Listed here are 7 crystals that contain nickel with their density of states at the Fermi level and Fermi velocity, all calculated at the PW91 level using FLEUR MaX-R8.1. The geometries used here come from an earlier relaxation with LDA.

\begin{tabular}{lrrr}
\hline
crystal & structure & DOS at the Fermi level (states/eV per atom) & mean Fermi velocity (×10⁵ m/s) \\
\hline
NiPdSi & half-Heusler & 0.552 & 7.3 \\
FeCoNiPt & Pmmm & 0.647 & 4.0 \\
NiIrSi & half-Heusler & 0.722 & 4.0 \\
CoNiCuPt & Pmmm & 1.262 & 2.7 \\
NiPtSi & half-Heusler & 0.567 & 7.1 \\
CoNiSi & half-Heusler & 1.352 & 2.0 \\
MnCoNiPt & Pmmm & 0.928 & 3.0 \\
\hline
\end{tabular}

On the whole, the Fermi velocity is lower where the density of states at the Fermi level is higher. Splitting the table, the 4 crystals that contain cobalt give a mean density of states at the Fermi level of 1.047 states/eV per atom, the remainder 0.614 states/eV per atom.

Bear in mind that some of these crystals exist only on paper, and calculations of this kind do not tell us which can be made.